This table reports calculated maximum atomic spin moments for 11 crystals of space group P-3m1. The calculations used r2SCAN in VASP. Geometries were taken from a prior relaxation with PBE+U. The mean atomic mass requires no calculation, since it is fixed by the chemical formula.

```
crystal	max. spin moment of an atom (μB)	mean atomic mass (u)
Li2CoO2F	0.00	20.63
AlFe2F9	4.28	25.80
Sr5V3Fe2O14	3.63	38.61
KBa2V3O9	0.33	40.71
K2Mn2Sb2O7	3.75	41.81
Cr2FeBiO8	3.71	41.40
Cs2Ni2Sb2O7	1.85	56.82
K3LuV2O8	0.00	37.30
Rb2Ni2Sb2O7	1.85	49.53
K2Ni2Sb2O7	1.85	42.39
ScCr2Mo4O17	2.35	33.53
```

Although the mean atomic mass of K2Mn2Sb2O7 (41.81 u) is close to that of K2Ni2Sb2O7 (42.39 u), the maximum atomic spin moment is 3.75 μB for K2Mn2Sb2O7 and 1.85 μB for K2Ni2Sb2O7. No clear relation between mean atomic mass and maximum atomic spin moment is apparent in this table. The mean maximum atomic spin moment is 3.87 μB among the 3 crystals that contain iron and 1.50 μB among the remainder.